Quantum ESPRESSO 7.5 was used with PBE for all entries. The table holds minimum direct gap, surface energy and electron affinity. It covers 8 films that contain oxygen.

| crystal | crystal structure | film | minimum direct gap (eV) | surface energy (J/m²) | electron affinity (eV) |
|---|---|---|---|---|---|
| LiNbO3(10-11) | R-3 | 13.0 Å | 3.72 | 0.6 | 3.701 |
| Li2O(110) | antifluorite | 14.7 Å | 3.43 | 0.9 | 1.452 |
| AlGaO3(10-11) | R-3 | 12.2 Å | 2.55 | 1.7 | 4.534 |
| TiWO5(100) | Pmn2_1 | 7.6 Å | 2.38 | 0.4 | 4.693 |
| HfTiO4(100) | P2_1 | 14.8 Å | 2.37 | 1.2 | 4.899 |
| Zn3SO2(110) | Cmc2_1 | 15.5 Å | 1.56 | 0.5 | 4.792 |
| AlInHgO4(11-20) | R3m | 8.4 Å | 1.17 | 0.6 | 5.112 |
| Rh2O3(0001) | R-3c | 9.4 Å | 0.45 | 1.2 | 4.550 |

Among these crystals, LiNbO3(10-11) has the largest minimum direct gap. Rh2O3(0001) has the smallest one. Compare the minimum direct gap with the electron affinity. Crystals with a larger minimum direct gap mostly have a smaller electron affinity. This is a tendency, not a rule. Not every pair fits. HfTiO4(100) has the larger minimum direct gap, 2.37 eV compared with 0.45 eV for Rh2O3(0001). Its electron affinity, 4.899 eV, is larger than the 4.550 eV of Rh2O3(0001).